Using Quantum ESPRESSO at the PW91 level, we calculated the lattice parameter a, density and band gap of 6 crystals of space group P4_2/mnm that contain oxygen. The table summarizes the results. Unlike the other columns, the mean atomic mass comes directly from the formula, not from the calculations.

```json
[
  {"crystal": "SiO2", "a (Å)": 4.234, "mean atomic mass (u)": 20, "density (g/cm³)": 4.1, "band gap (eV)": 5.126},
  {"crystal": "TiO2", "a (Å)": 4.640, "mean atomic mass (u)": 27, "density (g/cm³)": 4.2, "band gap (eV)": 1.850},
  {"crystal": "GeO2", "a (Å)": 4.484, "mean atomic mass (u)": 35, "density (g/cm³)": 5.9, "band gap (eV)": 1.252},
  {"crystal": "ZnO", "a (Å)": 5.596, "mean atomic mass (u)": 41, "density (g/cm³)": 5.3, "band gap (eV)": 0.791},
  {"crystal": "SnO2", "a (Å)": 4.824, "mean atomic mass (u)": 50, "density (g/cm³)": 6.6, "band gap (eV)": 0.690},
  {"crystal": "HfO2", "a (Å)": 4.872, "mean atomic mass (u)": 70, "density (g/cm³)": 9.1, "band gap (eV)": 3.974}
]
```

In most cases, the mean atomic mass is higher where the lattice parameter a is larger. Compared with GeO2, TiO2 has a larger lattice parameter a, 4.640 Å against 4.484 Å, and nevertheless a lower mean atomic mass, 27 u against 35 u. The lattice parameter a grows steadily as one element descends its group: SiO2 4.234 Å, GeO2 4.484 Å, SnO2 4.824 Å.